Below are minimum direct gap, ionisation energy and electron affinity of 15 films that contain zinc, all computed with HSE06@PBE using GPAW. These calculations use structures relaxed with PBEsol.

| crystal | crystal structure | film | minimum direct gap (eV) | ionisation energy (eV) | electron affinity (eV) |
|---|---|---|---|---|---|
| Ta2ZnO6(001) | C2 | 11.7 Å | 5.8 | 7.349 | 1.74 |
| MgZn3S4(11-20) | P3m1 | 3.8 Å | 4.4 | 7.242 | 2.88 |
| ZnSe(110) | zinc blende | 4.0 Å | 3.4 | 6.471 | 3.06 |
| ZnCd2Te2Se(11-20) | P3m1 | 4.4 Å | 2.8 | 5.955 | 3.19 |
| ZnS(110) | zinc blende | 7.6 Å | 3.7 | 6.881 | 3.20 |
| Zn2AsI(11-20) | P3m1 | 6.2 Å | 2.6 | 5.800 | 3.27 |
| MgZnO2(11-20) | R3m | 8.1 Å | 3.8 | 6.991 | 3.31 |
| Zn2CdHgS4(010) | Cm | 3.9 Å | 3.5 | 6.902 | 3.45 |
| ZnTe(10-10) | P6_422 | 9.9 Å | 1.6 | 5.191 | 3.62 |
| Zn3Se2S(110) | – | 12 Å, S at the surface | 2.7 | 6.408 | 3.70 |
| ZnCd2SeS2(100) | Imm2 | 6.1 Å | 2.8 | 6.503 | 3.71 |
| ZnSiO3(100) | C2/m | 5.9 Å | 4.6 | 8.221 | 3.83 |
| ZnCdHgS3(11-20) | P3m1 | 6.0 Å | 2.6 | 6.513 | 3.96 |
| ZnGaPS(11-20) | R3m | 5.7 Å | 2.0 | 6.264 | 4.27 |
| ZnTl2GeSe4(100) | I-42m | 11.9 Å | 1.1 | 5.944 | 4.84 |

ZnSiO3(100) shows the highest ionisation energy here (8.221 eV), while ZnTe(10-10) shows the lowest (5.191 eV). Broadly, a crystal with a larger minimum direct gap also has a higher ionisation energy. This does not hold for ZnCd2Te2Se(11-20) and ZnCdHgS3(11-20). Although ZnCd2Te2Se(11-20) has the larger minimum direct gap (2.8 eV against 2.6 eV), its ionisation energy of 5.955 eV is lower than the 6.513 eV of ZnCdHgS3(11-20). For the 3 entries that contain oxygen, the mean ionisation energy comes to 7.520 eV, compared with 6.340 eV for the rest.